I calculated the band gap and electron affinity of 13 films that contain hafnium with PBEsol, using CP2K, and the values are collected below. The crystal structures had been relaxed with r2SCAN before these calculations.

| crystal | crystal structure | film | band gap (eV) | electron affinity (eV) |
|---|---|---|---|---|
| MgHf2O5(001) | Cmcm | 15.5 Å | 3.737 | 1.71 |
| HfO2(001) | P4_2/mnm | 8.0 Å | 3.323 | 1.90 |
| Hf2N2O(001) | C2/c | 4.8 Å | 0.520 | 2.04 |
| HfSi2C3(110) | Cmc2_1 | 5.0 Å | 0.971 | 2.68 |
| Sc2HfGeO7(010) | Cm | 13.2 Å | 3.862 | 2.76 |
| HfSiC2(11-20) | R3m | 8.3 Å | 0.736 | 3.06 |
| Sr2HfSiO6(110) | Fm-3m | 5.5 Å | 1.565 | 3.27 |
| ZrHfO4(010) | Pc | 5.2 Å | 3.994 | 3.29 |
| ZrHf3O8(100) | Cmmm | 6.8 Å | 3.943 | 3.49 |
| MgHfIn2O6(11-20) | P-3m1 | 3.5 Å | 2.072 | 4.20 |
| HfTe2(001) | Fd-3m | 5.6 Å | 0.462 | 4.63 |
| HfMoN2O2(001) | C2/m | 13.0 Å | 1.230 | 5.79 |
| HfGeO4(010) | Cmmm | 13.3 Å | 1.416 | 5.88 |

There is no clear pattern connecting the electron affinity with the band gap in these data. At the top of the range in electron affinity is HfGeO4(010) with 5.88 eV, at the bottom MgHf2O5(001) with 1.71 eV.